For 13 crystals that contain boron we calculated the density, mean nearest-neighbour distance and formation energy with PET-OMAD-S in UPET, and the results are gathered in the table below. The mean atomic mass is included for reference and is fixed by the formula, not by any calculation.

| crystal | mean atomic mass (u) | density (g/cm³) | mean nearest-neighbour distance (Å) | formation energy (eV/atom) |
|---|---|---|---|---|
| Al2BAsP2 (Imm2) | 33.6 | 3.11 | 2.126 | −0.329 |
| Al5B2N7 (R3m) | 18.2 | 3.28 | 1.746 | −1.186 |
| B3P2C6N (P1) | 15.0 | 3.36 | 1.636 | 0.137 |
| AlB5N6 (P3m1) | 13.8 | 3.45 | 1.575 | −1.165 |
| YB6 (Pm-3m) | 22.0 | 3.77 | 1.816 | −0.402 |
| ScBN2 (P4/mmm) | 20.9 | 3.81 | 2.088 | −0.107 |
| YAl2BN4 (Pm) | 26.2 | 3.97 | 1.772 | −1.073 |
| Nb3B3N8 (P-6) | 30.2 | 4.58 | 1.682 | −0.622 |
| LaB6 (Pm-3m) | 29.1 | 4.68 | 1.862 | −0.391 |
| Al2InBSb4 (P3m1) | 83.3 | 5.05 | 2.539 | 0.181 |
| Ga2In3BN6 (P3m1) | 48.2 | 6.39 | 1.912 | −0.101 |
| Ga2In3BN6 (Amm2) | 48.2 | 7.32 | 1.948 | 0.291 |
| LuAg2B6 (Cmmm) | 50.6 | 8.19 | 2.004 | 0.138 |

The density ranges from 3.11 g/cm³ for Al2BAsP2 up to 8.19 g/cm³ for LuAg2B6. Sorting the table by density shows the mean atomic mass mostly rising with it, so crystals with a higher density usually have a higher mean atomic mass. One exception to this is ScBN2, which has a higher density than Al2BAsP2 (3.81 g/cm³ against 3.11 g/cm³), yet its mean atomic mass of 20.9 u is lower than the 33.6 u of Al2BAsP2. The comparison between Al2BAsP2 and ScBN2 shows that heavier atoms do not guarantee a higher density. In Al2BAsP2 the volume per atom is 17.932 Å³ against 9.120 Å³, which is enough to make it the less dense crystal, as density is mean atomic mass over volume per atom. Splitting the table helps here: the 3 crystals that contain indium reach a mean density of 6.25 g/cm³, and the remaining ones 4.22 g/cm³.